We calculated the maximum zone-centre phonon frequency without LO shift, lattice parameter c and lattice parameter b of 6 crystals of space group Pmn2_1 that contain germanium with PBE in CP2K 2026.2. The table collects the results.

| crystal | max. phonon at Γ, no LO shift (cm⁻¹) | c (Å) | b (Å) |
|---|---|---|---|
| NiPdGe2 | 255.6 | 6.1142 | 5.647 |
| Pt2SiGe | 379.6 | 6.0535 | 5.811 |
| Pd2SiGe | 346.7 | 6.2778 | 5.850 |
| Ru2SiGe | 379.2 | 6.4394 | 5.915 |
| Ge3C | 605.5 | 6.3803 | 6.119 |
| Si3Ge | 489.2 | 5.5325 | 7.829 |

The crystals with a larger lattice parameter b mostly also have a higher maximum zone-centre phonon frequency without LO shift. Against this tendency, Pd2SiGe has a larger lattice parameter b than Pt2SiGe (5.850 Å and 5.811 Å) and still a lower maximum zone-centre phonon frequency without LO shift (346.7 cm⁻¹ and 379.6 cm⁻¹).